Calculations with r2SCAN+D3(BJ) in the unnamed plane-wave code gave the gap between filled and empty levels, maximum shift of a host atom and defect formation energy listed here for 7 point defects in crystals that contain arsenic.

\begin{tabular}{lrrrrr}
\hline
crystal & crystal structure & defect & gap between filled and empty levels (eV) & max. shift of a host atom (Å) & defect formation energy (eV) \\
\hline
Zn2SiGeAs4 & I-4 & Si-on-Ge antisite, cell of 40 atoms & 1.12 & 0.1 & -0.21 \\
In4AsP3 & P3m1 & P-on-As antisite, cell of 32 atoms & 0.89 & 0.1 & -0.03 \\
Ge3As2P & C2/m & O interstitial, cell of 37 atoms & 0.84 & 0.1 & -2.00 \\
Al4GaSbAs4 & R3m & Ga-on-Al antisite (site 3 of 4), cell of 40 atoms & 0.74 & 0.0 & 0.34 \\
Ga3AsN2 & Cmc2\_1 & Ga interstitial, cell of 37 atoms & 0.00 & 0.6 & 5.78 \\
Al3B2AsP4 & R3m & P vacancy (site 3 of 4), cell of 39 atoms & 0.00 & 0.3 & 3.59 \\
ZnCdSn2As4 & I-4 & Sn-on-As antisite, cell of 40 atoms & 0.00 & 0.2 & 1.32 \\
\hline
\end{tabular}

Crystals with a higher defect formation energy mostly have a smaller gap between filled and empty levels. Compare the Si-on-Ge antisite in Zn2SiGeAs4 and the O interstitial in Ge3As2P: the defect formation energy is -0.21 eV for the Si-on-Ge antisite in Zn2SiGeAs4 and -2.00 eV for the O interstitial in Ge3As2P, while the gap between filled and empty levels is 1.12 eV and 0.84 eV. So the crystal with the higher defect formation energy here has the larger gap between filled and empty levels. Each defect is neutral, and its energy assumes that atoms are exchanged with the pure elements.